We calculated the mean nearest-neighbour distance and density of 12 crystals of two elements. The method was HISS, and the program was the unnamed code. The results are in the table. No calculation was needed for the mean atomic mass. The formula fixed it.

| crystal | mean nearest-neighbour distance (Å) | density (g/cm³) | mean atomic mass (u) |
|---|---|---|---|
| AlN (wurtzite) | 1.8777 | 3.3 | 20.5 |
| Zr2N (Pnnm) | 2.2526 | 6.8 | 65.5 |
| InCu5 (P-62m) | 2.6233 | 8.9 | 72.1 |
| TiW3 (Fm-3m) | 2.7283 | 15.9 | 149.8 |
| W3Mo (Fm-3m) | 2.7286 | 17.2 | 161.9 |
| InPd5 (P-62m) | 2.7993 | 11.5 | 107.8 |
| HfMo2 (cubic Laves) | 2.8127 | 11.6 | 123.5 |
| HfW2 (cubic Laves) | 2.8319 | 16.7 | 182.1 |
| Mg2Ge3 (C2/m) | 2.8569 | 4.6 | 53.3 |
| InAg5 (P-62m) | 2.9463 | 9.9 | 109.0 |
| BaSn5 (P6/mmm) | 3.1469 | 6.8 | 121.8 |
| BaPb5 (P6/mmm) | 3.3246 | 9.8 | 195.6 |

W3Mo had the highest density in the table, 17.2 g/cm³. AlN had the lowest, 3.3 g/cm³. A higher density generally went with a higher mean atomic mass. This was a tendency, not a strict rule. TiW3 went against this. Its density was higher than that of BaPb5 (15.9 g/cm³ against 9.8 g/cm³). Yet its mean atomic mass was lower: 149.8 u against 195.6 u. BaPb5 was less dense than TiW3. This held even though its atoms were heavier. They occupied more space: 32.97 Å³ per atom compared with 15.63 Å³. With density equal to mean atomic mass over volume per atom, that was enough. The 3 crystals that contain tungsten had a mean density of 16.6 g/cm³. The others averaged 8.1 g/cm³.